### Density of states near the Fermi level, Fermi velocity and mean nearest-neighbour distance for elemental crystals: calculated values

For 7 elemental crystals, we calculated density of states near the Fermi level, Fermi velocity and mean nearest-neighbour distance with vdW-DF3-opt1 as implemented in Quantum ESPRESSO 7.5, and the results are collected below.

```
crystal  structure  DOS within 0.2 eV of the Fermi level (states/eV per atom)  mean Fermi velocity (×10⁵ m/s)  mean nearest-neighbour distance (Å)
Sb             fcc                                                        0.7                          13.379                                 3.36
Ir          I4/mmm                                                        1.2                           6.617                                 2.65
Pt          I4/mmm                                                        1.1                           6.557                                 2.71
Ru             hcp                                                        0.8                           6.483                                 2.64
Rh          I4/mmm                                                        1.5                           5.272                                 2.66
W              fcc                                                        1.3                           4.982                                 2.83
Pt             fcc                                                        1.8                           4.242                                 2.78
```

For the mean nearest-neighbour distance, the extremes are Sb (3.36 Å) and Ru (2.64 Å). Knowing the Fermi velocity of a crystal here tells you little about its mean nearest-neighbour distance.